The table lists bulk moduli for 9 crystals of space group Pm-3m, calculated with PBEsol in the unnamed plane-wave code. Mean atomic masses are obtained from the formulas, not from the calculations.

\begin{tabular}{lrr}
\hline
crystal & bulk modulus (GPa) & mean atomic mass (u) \\
\hline
HfPt3 & 258 & 190.9 \\
TaCo & 197 & 119.9 \\
Pt3In & 228 & 175.0 \\
AuAl & 129 & 112.0 \\
SiOs & 313 & 109.2 \\
Cu3Pd & 178 & 74.3 \\
CeIn3 & 64 & 121.1 \\
OsAl & 252 & 108.6 \\
FeCo3 & 219 & 58.2 \\
\hline
\end{tabular}

The highest bulk modulus in the table belongs to SiOs (313 GPa), the lowest to CeIn3 (64 GPa). In this set of crystals, bulk modulus shows no clear dependence on mean atomic mass.